**Table of electron affinity, minimum direct gap and ionisation energy: films with (11-20) faces**

The table below lists the electron affinity, minimum direct gap and ionisation energy of 11 films with (11-20) faces, all calculated with WC in Quantum ESPRESSO 7.5. All calculations start from structures relaxed with r2SCAN.

| crystal | crystal structure | film | electron affinity (eV) | minimum direct gap (eV) | ionisation energy (eV) |
|---|---|---|---|---|---|
| RbBrO3(11-20) | R3m | 12.3 Å | 2.5 | 4.151 | 6.61 |
| MgCdS2(11-20) | P3m1 | 8.2 Å | 3.9 | 2.427 | 6.32 |
| AgHF2(11-20) | R-3m | 9.2 Å | 4.0 | 1.818 | 5.86 |
| Cd2HgS3(11-20) | P3m1 | 8.3 Å | 4.6 | 1.232 | 5.83 |
| ZnHgSe2(11-20) | R3m | 10.4 Å | 4.7 | 0.803 | 5.46 |
| ZnCdTe2(11-20) | P3m1 | 8.8 Å | 3.6 | 1.748 | 5.39 |
| AlInSbP(11-20) | P3m1 | 8.5 Å | 3.9 | 1.265 | 5.17 |
| ZnCdHgTe3(11-20) | P3m1 | 9.0 Å | 4.0 | 1.152 | 5.16 |
| MgGeSb2(11-20) | P3m1 | 4.4 Å | 4.3 | 0.946 | 5.12 |
| SiSn(11-20) | wurtzite | 8.4 Å, H-capped | 3.3 | 1.676 | 4.74 |
| SnPb4TeS4(11-20) | R3m | 4.2 Å | 3.2 | 1.377 | 4.58 |

The electron affinities and minimum direct gaps broadly run against each other: where the electron affinity is larger, the minimum direct gap is mostly smaller. One departure concerns MgCdS2(11-20) and SnPb4TeS4(11-20). The electron affinity is 3.9 eV for MgCdS2(11-20) and 3.2 eV for SnPb4TeS4(11-20), while the minimum direct gap is 2.427 eV and 1.377 eV respectively, so the minimum direct gap of MgCdS2(11-20) is larger despite the larger electron affinity. The minimum direct gaps range from 0.803 eV for ZnHgSe2(11-20) to 4.151 eV for RbBrO3(11-20).